Below you'll find work function, mean nearest-neighbour distance and surface energy for 8 films that contain nitrogen. These are calculated values. I used Quantum ESPRESSO 7.5 with LDA.

```
crystal	crystal structure	film	work function (eV)	mean nearest-neighbour distance (Å)	surface energy (J/m²)
Ta2NbN3(010)	Ima2	8.9 Å	4.78	2.0180	3.74
ZrHfN2(11-20)	P-6m2	4.7 Å	3.90	2.0887	3.04
Y2Sc2InN5(100)	C2/m	18.8 Å	3.36	2.1973	3.07
Ti2CN(11-20)	R-3m	8.9 Å	3.97	2.0341	3.76
ZrN(10-10)	NiAs type	10.9 Å	3.60	2.2202	2.58
TaNbN2(11-20)	P-6m2	5.8 Å	4.43	2.0859	3.47
NbN(10-10)	NiAs type	7.6 Å	3.90	2.1254	2.71
Nb2N(11-20)	P-31m	7.8 Å	3.81	2.0846	3.41
```

There is a rough inverse trend. A higher surface energy mostly comes with a smaller mean nearest-neighbour distance. The trend breaks for Y2Sc2InN5(100) and ZrHfN2(11-20). Their surface energies are 3.07 J/m² and 3.04 J/m², their mean nearest-neighbour distances 2.1973 Å and 2.0887 Å. So Y2Sc2InN5(100) has the higher surface energy but a larger mean nearest-neighbour distance.